A worked example: distance to the site's neighbours and change in volume per atom in point defects in crystals that contain tin

Each row of the table is one of 7 point defects in crystals that contain tin, and the columns give the distance to the site's neighbours and change in volume per atom. These values were obtained by calculation with r2SCAN in the unnamed plane-wave code.

| crystal | crystal structure | defect | mean distance to neighbours (Å) | change in volume (%) |
|---|---|---|---|---|
| La3SnO3 | C2/m | Se-doped, cell of 28 atoms | 2.9042 | 3.62 |
| Si3Sn | R3m | Mg-doped, cell of 32 atoms | 2.6225 | 1.62 |
| Ge5Sn3 | Pm | 16.7% Sb | 2.7320 | 1.55 |
| ZrTiSn2 | Pmn2_1 | In-doped, cell of 32 atoms | 3.0236 | 0.05 |
| SnS2 | Fd-3m | Li-doped, cell of 24 atoms | 2.6583 | -0.26 |
| Cu3Ag3Sn2 | Pm | 25% In | 2.9087 | -0.91 |
| Sn2Pb5Se3S4 | Imm2 | 12.5% P | 2.8957 | -1.20 |

It is worth checking whether change in volume per atom and distance to the site's neighbours are related. In this table they show no clear connection.